# Calculated values of refractive index, birefringence and effective electron mass for a set of crystals of space group I-4

This table collects 9 crystals of space group I-4. Their refractive index, birefringence and effective electron mass were calculated with VASP at the PBE level.

```
crystal     long-wavelength refractive index  birefringence, extraordinary less ordinary index  electron mass (mₑ)
Ga2CdS4                                2.416                                             0.002                 0.2
BaSrHfSnO6                             2.095                                             0.019                 0.4
ZrHfSn2O8                              2.278                                            -0.105                 0.4
ZrSi4GeN8                              2.379                                             0.003                 0.5
GeSnO4                                 1.710                                             0.015                 0.5
LiCdPO4                                1.666                                             0.015                 0.6
GaPO4                                  1.563                                             0.013                 0.6
KLi2AgF4                               1.520                                            -0.011                 0.7
Ca2WSeO8                               1.885                                            -0.018                 1.1
```

The effective electron mass mostly runs against the refractive index: when the refractive index is higher, the effective electron mass is usually smaller. One exception is Ca2WSeO8. Its refractive index is higher than that of GaPO4 (1.885 against 1.563), yet its effective electron mass is larger (1.1 mₑ against 0.6 mₑ).

ZrSi4GeN8 and BaSrHfSnO6 also go against the tendency: ZrSi4GeN8 has the higher refractive index of the two (2.379 against 2.095), yet its effective electron mass is larger (0.5 mₑ against 0.4 mₑ). If you sort by effective electron mass, Ca2WSeO8 comes out on top with 1.1 mₑ, while Ga2CdS4 sits at the bottom with 0.2 mₑ.

Whether every crystal here can be made is beyond what these calculations show. Some exist only as computed structures.